For 14 films with (10-11) faces, the ionisation energy, minimum direct gap and electron affinity were calculated with HSE06@PBE using GPAW and are given below. The crystal structures had previously been relaxed with PBEsol.

```
crystal,crystal structure,film,ionisation energy (eV),minimum direct gap (eV),electron affinity (eV)
C(10-11),R-3,"10.3 Å, H-capped",4.6,5.1,0.788
La2O3(10-11),P-3m1,11.8 Å,3.1,2.3,0.980
Li2SnN2(10-11),P-3m1,5.0 Å,3.9,2.2,1.821
NaNbO3(10-11),R-3,17.7 Å,7.7,5.9,1.893
Li2ZrN2(10-11),P-3m1,7.5 Å,4.1,2.4,1.933
Y2TeO6(10-11),R-3,9.8 Å,7.3,4.8,2.601
SrCd2As2(10-11),P-3m1,6.8 Å,4.2,1.4,2.846
Al2O3(10-11),R-3c,7.9 Å,8.7,5.6,3.087
Si(10-11),P6_3/mmc,"10.3 Å, H-capped",5.0,1.8,3.462
CaCd2Sb2(10-11),P-3m1,10.6 Å,4.6,1.3,3.510
AlGaO3(10-11),R-3,8.1 Å,8.6,4.6,4.022
SrSb2O6(10-11),P-31m,10.5 Å,8.3,3.9,4.365
Ga2O3(10-11),R-3c,4.1 Å,8.4,4.1,4.429
GaInO3(10-11),R-3,8.6 Å,7.8,2.7,5.040
```

Crystals with a higher ionisation energy tend to have a larger electron affinity as well. An exception is formed by Al2O3(10-11) and GaInO3(10-11): Al2O3(10-11) has the higher ionisation energy (8.7 eV against 7.8 eV), yet its electron affinity is smaller (3.087 eV against 5.040 eV). NaNbO3(10-11) and GaInO3(10-11) have nearly the same ionisation energy (7.7 eV and 7.8 eV), but clearly different values of electron affinity (1.893 eV and 5.040 eV).